Crystals of space group R3m: Young's modulus, mean nearest-neighbour distance, elastic constant C13 and elastic constant C12

The table lists the Young's modulus, mean nearest-neighbour distance, elastic constant C13 and elastic constant C12 of 17 crystals of space group R3m, calculated with SevenNet-l3i5 in SevenNet 0.13.0.

```
crystal     Young's modulus (GPa)  mean nearest-neighbour distance (Å)  C13 (GPa)  C12 (GPa)
Mg5Te4S                     35.05                                2.707       20.0      26.26
CdSnSb2                     16.88                                2.840       28.9      31.88
Cd5Se4S                     38.98                                2.652       32.9      36.63
TiZnSeC                     43.15                                2.130       30.1      40.01
Al4SbAs2P                   75.31                                2.472       38.9      40.07
Mg2Zn5SeS6                  64.71                                2.385       40.0      45.85
Hf7NbC4                    142.63                                2.232       93.4     103.65
HfTiSiC                    194.07                                2.315      126.1     106.91
CoRuSi2Sb2                  89.30                                2.528      108.6     117.61
TiVSiC                     181.58                                2.186      169.3     121.24
TiSi4C5                    173.28                                1.911       80.1     122.93
MgSc2O4                    151.92                                2.035       86.7     143.95
Sc2ZnO4                    149.17                                2.033       88.0     144.68
WMoC                       208.36                                2.124      193.2     180.34
Zr2HfCrN4                  197.67                                2.202      151.8     194.96
TaNbCo9Mo                  173.00                                2.480      164.5     204.22
AlBN2                      262.63                                1.659      116.8     229.44
```

CdSnSb2 tops the table in mean nearest-neighbour distance with 2.840 Å. AlBN2 sits at the bottom with 1.659 Å. A larger mean nearest-neighbour distance usually goes with a lower Young's modulus in this set. Compare TaNbCo9Mo and TiZnSeC. The mean nearest-neighbour distance of TaNbCo9Mo is larger, 2.480 Å against 2.130 Å, yet its Young's modulus of 173.00 GPa is higher than the 43.15 GPa of TiZnSeC. Sc2ZnO4 and HfTiSiC form another counterexample. HfTiSiC carries the larger mean nearest-neighbour distance of the two, 2.315 Å to 2.033 Å, yet HfTiSiC ends up with a higher Young's modulus, 194.07 GPa versus 149.17 GPa.